**Calculated minimum direct gap and electron affinity for films that contain aluminium**

Let's start with the table. It has 19 films that contain aluminium, and the minimum direct gap and electron affinity for each come from calculations with PBE0@PBE in GPAW. We took the structures as relaxed with PBEsol and then ran the calculations on them.

```
crystal              crystal structure                     film  minimum direct gap (eV)  electron affinity (eV)
TaAlO4(010)                       Pbcn                   16.9 Å                    5.970                     2.8
GaAl3N4(11-20)                    P3m1                    4.7 Å                    3.774                     2.9
Al3GaP4(010)                        Cm                    3.9 Å                    3.760                     3.2
Al2GaP3(11-20)                    P3m1                    3.9 Å                    3.679                     3.2
AlGaB2N4(010)                       Cm                    4.2 Å                    3.519                     3.2
GaAlN2(11-20)                      R3m                    4.7 Å                    3.389                     3.3
AlTlAsP(11-20)                    P3m1                    4.1 Å                    3.311                     3.3
AlGaIn2As3P(010)                    Cm                    4.1 Å                    3.230                     3.1
AlN(110)                     rock salt                   17.2 Å                    3.188                     2.7
AlInS3(11-20)                      R3c                    9.4 Å                    3.112                     4.1
AlBAs2(11-20)                      R3m                    3.7 Å                    2.920                     3.4
Al3AsP2(010)                      Imm2                   17.6 Å                    2.917                     4.0
Al2InAsP2(11-20)                  P3m1                    8.0 Å                    2.902                     3.6
Al2Ga5In3N10(11-20)                  –   8 Å, Al at the surface                    2.854                     3.9
GaAlAs2(010)                    Pmc2_1                    6.9 Å                    2.763                     3.2
AlAs(110)                            –  14 Å, As at the surface                    2.716                     4.0
Al2SbAs(11-20)                    P3m1                    8.4 Å                    2.535                     3.3
Al4AsP3(010)                        Cm                    9.8 Å                    2.515                     4.2
Al2GaIn3N6(010)                     Cm                    5.0 Å                    2.316                     4.0
```

Now compare minimum direct gap with electron affinity: crystals with a larger minimum direct gap mostly have a smaller electron affinity. Against the trend, AlInS3(11-20) has a larger minimum direct gap than Al2SbAs(11-20), 3.112 eV against 2.535 eV, and an electron affinity that is larger, 4.1 eV against 3.3 eV.

Among these crystals, Al4AsP3(010) has the largest electron affinity, 4.2 eV, while AlN(110) has the smallest, 2.7 eV. If you look at GaAlAs2(010) and AlAs(110), the minimum direct gap is close, 2.763 eV versus 2.716 eV, but the electron affinity is 3.2 eV versus 4.0 eV, which is a clear difference.